The table below lists the densities of states near the Fermi level of 12 crystals of space group Pm, calculated with LDA in FLEUR. Before these calculations, the structures had been relaxed with r2SCAN. The mean atomic mass needs no calculation of this kind, since it follows from the formula of each crystal.

| crystal | mean atomic mass (u) | DOS within 0.2 eV of the Fermi level (states/eV per atom) |
|---|---|---|
| InAg7AuSn | 118.56 | 0.314 |
| NiPt3Si3Ge | 100.10 | 0.289 |
| ZrTa3Si3Ge | 98.87 | 0.550 |
| Pd3PtSi2Ge2 | 89.47 | 0.250 |
| CoNiPt2Si4 | 77.52 | 0.300 |
| Cu2AgGe | 76.90 | 0.276 |
| NbWCN | 75.69 | 0.522 |
| ZrNbNi2 | 75.38 | 1.103 |
| TiPtRu2Si4 | 69.68 | 0.315 |
| Ni3IrSi3Ge | 65.65 | 0.273 |
| TiNi2PtSi4 | 59.08 | 0.585 |
| Ni3PdSi3Ge | 54.92 | 0.307 |

Comparing the density of states near the Fermi level with the mean atomic mass, there is no clear relation between them for this set of crystals.